# Films with (110) faces: ionisation energy and minimum direct gap

This entry covers 13 films with (110) faces. Their ionisation energy and minimum direct gap come from LDA calculations run in VASP 6.6.1. Each crystal structure had first been relaxed with PBEsol, and these calculations build on that.

| crystal | crystal structure | film | ionisation energy (eV) | minimum direct gap (eV) |
|---|---|---|---|---|
| SiO2(110) | C222_1 | 4.4 Å | 8.675 | 5.376 |
| Li3ICl2(110) | I4/mmm | 13.7 Å | 6.346 | 4.742 |
| CsF(110) | rock salt | 6.3 Å | 5.324 | 4.151 |
| Cs3I2Br(110) | P4/mmm | 6.3 Å | 5.322 | 3.563 |
| CdCN2(110) | I-42d | 3.4 Å | 5.760 | 3.101 |
| SnC(110) | zinc blende | 8.9 Å, H-capped | 4.669 | 1.853 |
| SrO(110) | rock salt | 9.1 Å | 3.380 | 1.653 |
| Sc2InN3(110) | I4/mmm | 9.1 Å | 4.391 | 1.106 |
| ScN(110) | rock salt | 9.5 Å | 3.651 | 0.662 |
| YSc3InN5(110) | I4mm | 9.2 Å | 3.844 | 0.637 |
| HfGeTe4(110) | Cmc2_1 | 11.5 Å | 4.973 | 0.585 |
| LiAsSe2(110) | C2/m | 10.8 Å | 5.303 | 0.479 |
| TiC(110) | zinc blende | 6.7 Å | 4.042 | 0.478 |

Crystals with a higher ionisation energy mostly have a larger minimum direct gap as well. LiAsSe2(110) and SrO(110) go against this: LiAsSe2(110) has an ionisation energy of 5.303 eV and SrO(110) one of 3.380 eV, but the minimum direct gap is 0.479 eV for LiAsSe2(110) and 1.653 eV for SrO(110), so that of LiAsSe2(110) is smaller.